**Mean nearest-neighbour distance and density in crystals of space group R-3m**

The mean nearest-neighbour distance and density of 9 crystals of space group R-3m were calculated with PET-OMAD-S, using UPET 0.3.1, and are collected in the table. The mean atomic mass is not a result of the calculations but follows directly from the chemical formula.

```
crystal  mean atomic mass (u)  mean nearest-neighbour distance (Å)  density (g/cm³)
In2CN                    63.9                               2.3524              8.1
SrLi4P2                  25.3                               2.5843              2.4
Pb6As3P                 149.9                               2.9288              7.7
V2CN                     32.0                               2.0258              6.2
Al7Cu                    31.6                               2.7301              3.4
Y3InN4                   54.7                               2.3938              6.6
CuPt                    129.3                               2.6340             16.1
Mg2AsBr                  50.9                               2.7300              3.8
NiCu3                    62.3                               2.4860              9.4
```

With 2.9288 Å, Pb6As3P shows the largest mean nearest-neighbour distance of the crystals listed, whereas V2CN shows the smallest mean nearest-neighbour distance, 2.0258 Å. Within the present data, the mean nearest-neighbour distance gives no clear indication of the density.